**Calculated net spin moments per atom for crystals of two elements**

We calculated the net spin moments per atom of 16 crystals of two elements with PBE in CP2K. The table gives the values. The calculations started from crystal structures that had been relaxed with LDA. The mean atomic mass in the table was not a result of the calculations but followed from the formula of each crystal.

```
crystal   structure  net moment per atom (μB)  mean atomic mass (u)
NiCl2        rutile                      0.00                  43.2
MnSe         Cmc2_1                      0.00                  67.0
CrCl2          Pnn2                      0.00                  41.0
MnW3           R-3m                      0.35                 151.6
Ni2Pt        I4/mmm                      0.55                 104.2
Cr5Te8         C2/m                      0.65                  98.5
CoRh           R-3m                      1.01                  80.9
MnPt3    Cu3Au type                      1.06                 160.0
CoRh          Fd-3m                      1.11                  80.9
Co2Pd     CdI2 type                      1.26                  74.8
CrSb      NiAs type                      1.34                  86.9
MnFe3        P4/mmm                      1.81                  55.6
FeO       rock salt                      2.00                  35.9
Fe7Ni          C2/m                      2.06                  56.2
Fe7Co         Im-3m                      2.21                  56.2
Fe7Pt         Im-3m                      2.34                  73.2
```

Among the crystals in the table, 5 contain iron. Their mean net spin moment per atom came to 2.08 μB, while the remaining crystals averaged 0.67 μB. In this table, the net spin moment per atom and the mean atomic mass showed no clear relation.